### Point defects in crystals that contain phosphorus: calculated distance to the site's neighbours and change in volume per atom

Calculations with PET-OMat-S, run in UPET, gave the distance to the site's neighbours and change in volume per atom of 10 point defects in crystals that contain phosphorus, which are listed in the table.

```
crystal	crystal structure	defect	mean distance to neighbours (Å)	change in volume (%)
Al4As3P	Amm2	5.56% C	2.0119	-2.71
Al3PN2	P3m1	Zn-doped, cell of 36 atoms	2.1214	0.55
TiCrP	P-62m	11.1% As	2.3832	1.37
AlIn5P6	P-4m2	Cd-doped, cell of 48 atoms	2.5746	1.04
Mg2PBr	Cm	11.1% Se, −3% biaxial strain in the (11-20) plane	2.5938	0.26
TaNb3P4	C2	Zr-doped, cell of 32 atoms	2.6002	0.86
Ga5As4P	Cm	In-doped, cell of 30 atoms	2.6267	1.50
Al5GaAs3P3	P3m1	Pb-doped, cell of 48 atoms	2.6789	1.44
In5As2P3	Cm	16.7% Sn	2.7916	3.62
In4As3P	Pmm2	16.7% Te	2.9304	4.16
```

A larger distance to the site's neighbours tended to go with a larger change in volume per atom in this set. Mg2PBr with 11.1% Se did not follow this tendency. Its distance to the site's neighbours was larger than that of TiCrP with 11.1% As (2.5938 Å against 2.3832 Å), yet its change in volume per atom was smaller, at 0.26 % against 1.37 %. A mean change in volume per atom of 2.94 % was found for the 3 crystals that contain indium, and one of 0.47 % for all others.